# Point defects in crystals that contain arsenic: distance to the site's neighbours and change in volume per atom

Here we look at 8 point defects in crystals that contain arsenic. For each one, PBE calculations in GPAW gave the distance to the site's neighbours and change in volume per atom shown in the table.

<table>
<tr><th>crystal</th><th>crystal structure</th><th>defect</th><th>mean distance to neighbours (Å)</th><th>change in volume (%)</th></tr>
<tr><td>Ga3InAs4</td><td>R3m</td><td>Be-doped, cell of 32 atoms</td><td>2.3366</td><td>−2.22</td></tr>
<tr><td>ZnGeAsP</td><td>R3m</td><td>Al-doped, cell of 28 atoms</td><td>2.4300</td><td>0.56</td></tr>
<tr><td>AlGa5As6</td><td>Cm</td><td>20% Sn</td><td>2.6961</td><td>6.50</td></tr>
<tr><td>AlGaBAs3</td><td>P3m1</td><td>Zn-doped, cell of 36 atoms</td><td>2.4007</td><td>−0.70</td></tr>
<tr><td>GaIn3As4</td><td>R3m</td><td>Sn-doped, cell of 32 atoms</td><td>2.6829</td><td>0.85</td></tr>
<tr><td>AlIn2As3</td><td>I-4m2</td><td>Hg-doped, cell of 30 atoms</td><td>2.6863</td><td>1.46</td></tr>
<tr><td>BeGeAs2</td><td>R3m</td><td>Bi-doped, cell of 28 atoms</td><td>2.7627</td><td>2.88</td></tr>
<tr><td>AlInAs2</td><td>P-4m2</td><td>25% Si</td><td>2.5566</td><td>−0.44</td></tr>
</table>

The largest distance to the site's neighbours in the table belongs to Bi-doped BeGeAs2 (2.7627 Å), the smallest to Be-doped Ga3InAs4 (2.3366 Å). In most cases a crystal with a larger distance to the site's neighbours than another also has a larger change in volume per atom.

AlGa5As6 with 20% Sn and Bi-doped BeGeAs2 break the rule: Bi-doped BeGeAs2 has a larger distance to the site's neighbours (2.7627 Å against 2.6961 Å) and still a smaller change in volume per atom (2.88 % against 6.50 %). A similar distance to the site's neighbours does not mean a similar change in volume per atom. AlGa5As6 with 20% Sn and Sn-doped GaIn3As4 have a distance to the site's neighbours of 2.6961 Å and 2.6829 Å, but a change in volume per atom of 6.50 % and 0.85 %.